**Calculated shear modulus, Poisson's ratio, Grüneisen parameter and lattice parameter a for crystals of space group P-43m that contain carbon**

For 9 crystals of space group P-43m that contain carbon the shear modulus, Poisson's ratio, Grüneisen parameter and lattice parameter a were computed with PET-OMAD-S, using UPET, and the results are listed below.

| crystal | shear modulus (GPa) | Poisson's ratio | Grüneisen parameter at 300 K | a (Å) |
|---|---|---|---|---|
| GeC7 | 300.29 | 0.145 | 1.013 | 3.8383 |
| Si4GeC3 | 104.84 | 0.229 | 0.418 | 4.6597 |
| Si3SnC4 | 144.89 | 0.197 | 0.680 | 4.5237 |
| Si4Ge3C | 49.37 | 0.285 | 0.701 | 5.2324 |
| SiGe3C4 | 150.03 | 0.183 | 0.803 | 4.5119 |
| SiC7 | 309.87 | 0.147 | 0.865 | 3.7889 |
| Si3GeC4 | 165.07 | 0.182 | 0.746 | 4.4086 |
| SiSn3C4 | 88.00 | 0.251 | 0.799 | 4.8577 |
| Si3C5 | 230.15 | 0.128 | 0.942 | 4.1794 |

GeC7 has the largest Grüneisen parameter, at 1.013, while Si4GeC3 has the smallest, at 0.418. On the whole, the Poisson's ratio goes down as the Grüneisen parameter goes up: where the Grüneisen parameter is larger, the Poisson's ratio is usually lower. An example that does not fit is Si4Ge3C against Si4GeC3: 0.701 against 0.418 in Grüneisen parameter, but 0.285 against 0.229 in Poisson's ratio, so the Poisson's ratio of Si4Ge3C is higher. SiSn3C4 and Si3SnC4 are another exception: SiSn3C4 has the larger Grüneisen parameter of the two (0.799 against 0.680), yet its Poisson's ratio is higher, at 0.251 compared with 0.197 for Si3SnC4. SiGe3C4 and SiSn3C4 have nearly the same Grüneisen parameter (0.803 and 0.799), but their Poisson's ratios differ clearly, at 0.183 and 0.251.